## A table of distance to the site's neighbours, change in volume per atom and density of states near the Fermi level for point defects in crystals that contain germanium

For 12 point defects in crystals that contain germanium, the distance to the site's neighbours, change in volume per atom and density of states near the Fermi level were calculated with r2SCAN. The calculations were done in the unnamed code. The table shows the results.

| crystal | crystal structure | defect | mean distance to neighbours (Å) | change in volume (%) | DOS within 0.4 eV of the Fermi level (states/eV per atom) |
|---|---|---|---|---|---|
| Hf5Ge3 | P6_3/mcm | Zr-doped, cell of 32 atoms | 3.22 | 0.236 | 0.461 |
| TiVSiGe | Pmm2 | 25% In | 2.83 | 4.175 | 0.678 |
| Si5Ge3Sn6 | Cm | 8.33% Sb | 2.78 | 0.405 | 0.140 |
| Ge5Sn3 | Pm | 16.7% Sb | 2.73 | 1.553 | 0.245 |
| WMoSi2Ge2 | Amm2 | 16.7% Hf | 2.71 | 1.433 | 0.217 |
| Pt2Ge | P31m | Zn-doped, cell of 54 atoms | 2.60 | -0.418 | 0.260 |
| Ge7Sn | Amm2 | 7.14% As | 2.55 | 1.649 | 0.151 |
| Ge11Sn5 | Pmm2 | Ga-doped, cell of 32 atoms | 2.48 | -1.608 | 0.110 |
| Si2Ge7Sn | R3m | 25% Ga | 2.47 | 0.646 | 0.104 |
| YNbBe2SiGe | P3m1 | 25% Sb | 2.33 | 2.938 | 0.265 |
| Ge3C | C2/m | 3.33% Sb | 2.21 | 1.754 | 0.095 |
| Si4GeSnC4 | Cm | Al-doped, cell of 30 atoms | 2.02 | 0.974 | 0.046 |

The columns for distance to the site's neighbours and density of states near the Fermi level show a trend. The density of states near the Fermi level mostly increases as the distance to the site's neighbours increases. One exception can be seen when Si5Ge3Sn6 with 8.33% Sb is compared with YNbBe2SiGe with 25% Sb. Si5Ge3Sn6 with 8.33% Sb has the larger distance to the site's neighbours, 2.78 Å against 2.33 Å. But its density of states near the Fermi level is lower, 0.140 states/eV per atom against 0.265 states/eV per atom.